This table contains 8 crystals that contain sulfur. Their band gaps were not taken from experiment but calculated with HSE06 in Quantum ESPRESSO. The geometries are those obtained from an earlier relaxation with PBE+D3(BJ). No calculation is required for the mean atomic mass, which is fixed by the formula.

| crystal | structure | band gap (eV) | mean atomic mass (u) |
|---|---|---|---|
| MoS2 | P6_3/mmc | 1.291 | 53 |
| WS2 | P6_3/mmc | 1.363 | 83 |
| PtS2 | P6_3mc | 1.225 | 86 |
| HfTiS4 | P-3m1 | 0.810 | 59 |
| ZrS2 | CdI2 type | 1.412 | 52 |
| SiS2 | Ibam | 3.714 | 31 |
| ZrS2 | P2_1/c | 1.378 | 52 |
| HfTiS4 | P2/m | 0.794 | 59 |

The largest band gap in the table is found for SiS2 (3.714 eV), the smallest for HfTiS4 (P2/m) (0.794 eV). Crystals with a larger band gap tend to have a lower mean atomic mass. Against this tendency, the mean atomic mass of PtS2 (86 u) is higher than that of HfTiS4 (P2/m) (59 u), even though the band gap of PtS2 (1.225 eV) is larger than that of HfTiS4 (P2/m) (0.794 eV).